### Calculated maximum shift of a host atom and outward shift of the neighbours of point defects in crystals that contain titanium

Calculations with GFN1-xTB in tblite were carried out for 10 point defects in crystals that contain titanium, and the resulting maximum shift of a host atom and outward shift of the neighbours are tabulated below.

| crystal | crystal structure | defect | max. shift of a host atom (Å) | mean outward shift of neighbours (Å) |
|---|---|---|---|---|
| Ti2CN | Amm2 | C vacancy (site 2 of 3), cell of 23 atoms | 0.035 | -0.01 |
| Ti4C3N | Pm-3m | N-on-C antisite, cell of 32 atoms | 0.024 | 0.00 |
| HfTi3CN3 | R3m | Hf vacancy, +4.5% biaxial strain in the (0001) plane, cell of 31 atoms | 0.156 | 0.15 |
| TiSe2 | – | Se vacancy, sheet, cell of 35 atoms | 0.406 | 0.40 |
| Ti4CN3 | R-3m | C vacancy, cell of 31 atoms | 0.029 | -0.03 |
| TiC | R-3m | C vacancy, +3% biaxial strain in the (111) plane, cell of 31 atoms | 0.040 | 0.04 |
| Ti8C5 | R-3m | C vacancy (site 1 of 3), cell of 25 atoms | 0.029 | -0.01 |
| TiN | I4/mmm | Ti vacancy, +3.6% biaxial strain in the (001) plane, cell of 31 atoms | 0.153 | 0.11 |
| Ti3CN2 | Immm | C vacancy, cell of 29 atoms | 0.045 | -0.04 |
| TiS2 | Fd-3m | S vacancy, cell of 23 atoms | 0.385 | 0.35 |

The largest maximum shift of a host atom in the table is found for the Se vacancy in TiSe2, at 0.406 Å, and the smallest maximum shift of a host atom for the N-on-C antisite in Ti4C3N, at 0.024 Å. On the whole, a larger maximum shift of a host atom is accompanied by a larger outward shift of the neighbours, though some exceptions occur. An exception to this is found in the C vacancy in Ti3CN2 and the N-on-C antisite in Ti4C3N. The maximum shift of a host atom of the C vacancy in Ti3CN2 is larger (0.045 Å against 0.024 Å), yet its outward shift of the neighbours is smaller, at -0.04 Å compared with 0.00 Å. A mean maximum shift of a host atom of 0.051 Å is obtained for the 7 crystals that contain carbon, and one of 0.315 Å for the rest.